This table holds calculated formation energy, mean nearest-neighbour distance and band gap for 9 crystals that contain cadmium. I ran the calculations in VASP 6.6.1 at the SOGGA level.

| crystal | structure | formation energy (eV/atom) | mean nearest-neighbour distance (Å) | band gap (eV) |
|---|---|---|---|---|
| MgCdSe2 | Cm | -0.8228 | 2.578 | 1.5 |
| CdCoO2 | P4/nmm | -0.6883 | 2.054 | 0.0 |
| Zn3CdSeS3 | R3m | -0.6730 | 2.363 | 1.5 |
| Zn2CdSeS2 | I-4m2 | -0.6468 | 2.378 | 1.3 |
| CdHgO2 | P4/nmm | -0.6305 | 2.351 | 0.0 |
| CdCu2SnSe4 | I-42m | -0.3108 | 2.440 | 0.0 |
| CdCu4HgSn2Te8 | Amm2 | -0.1116 | 2.605 | 0.0 |
| Cd2Pt | antifluorite | -0.1059 | 2.735 | 0.0 |
| Zr4Ti4CdAg3 | I4mm | -0.0711 | 2.822 | 0.0 |

The mean nearest-neighbour distance ranges from 2.054 Å for CdCoO2 to 2.822 Å for Zr4Ti4CdAg3. As a rule, the formation energy and the mean nearest-neighbour distance rise together in this table, though not in every case. I note CdHgO2 and MgCdSe2 as one departure from the rule. The formation energy of CdHgO2 (-0.6305 eV/atom) is higher than that of MgCdSe2 (-0.8228 eV/atom), and still its mean nearest-neighbour distance, 2.351 Å, is smaller than 2.578 Å.